### Density of states near the Fermi level and Fermi velocity across crystals that contain tin

This table gives density of states near the Fermi level and Fermi velocity for 13 crystals that contain tin. Calculations done in VASP at the LAK level. Before these runs, all structures were relaxed with r2SCAN. Mean atomic mass here is a formula value, not an output of the runs.

| crystal | structure | mean atomic mass (u) | DOS within 0.2 eV of the Fermi level (states/eV per atom) | mean Fermi velocity (×10⁵ m/s) |
|---|---|---|---|---|
| TiGeSnC | P3m1 | 62.80 | 0.640 | 2.820 |
| Ni2AuSn | F-43m | 108.27 | 0.582 | 6.190 |
| Ni2AgSn | F-43m | 85.99 | 0.576 | 6.174 |
| AuSn | Cmcm | 157.84 | 0.429 | 11.152 |
| CuAuSnBi | P3m1 | 147.05 | 0.420 | 8.528 |
| NiCu2Sn | Heusler | 76.12 | 0.403 | 7.971 |
| AuSn | P2_1/m | 157.84 | 0.394 | 10.655 |
| Cu2SnSb | Cmmm | 91.89 | 0.377 | 10.676 |
| CuPdSnBi | P3m1 | 124.41 | 0.355 | 9.953 |
| CuAgSnBi | P3m1 | 124.78 | 0.342 | 9.141 |
| PtSn | NiAs type | 156.90 | 0.336 | 10.853 |
| SnGeSiC | Pmm2 | 57.86 | 0.260 | 8.569 |
| SiSn | R-3m | 73.40 | 0.152 | 4.380 |

Fermi velocity runs from 2.820 ×10⁵ m/s for TiGeSnC up to 11.152 ×10⁵ m/s for AuSn (Cmcm). Fermi velocity and mean atomic mass tend to rise together here. There are exceptions.

One case that does not fit: Cu2SnSb against CuAuSnBi. The Fermi velocity of Cu2SnSb is higher (10.676 ×10⁵ m/s against 8.528 ×10⁵ m/s). Its mean atomic mass is lower (91.89 u against 147.05 u). SnGeSiC and Ni2AgSn are another exception. SnGeSiC has the higher Fermi velocity (8.569 ×10⁵ m/s against 6.174 ×10⁵ m/s), but its mean atomic mass is lower (57.86 u against 85.99 u). Close in Fermi velocity, not in mean atomic mass. Cu2SnSb: 10.676 ×10⁵ m/s and 91.89 u. PtSn: 10.853 ×10⁵ m/s and 156.90 u.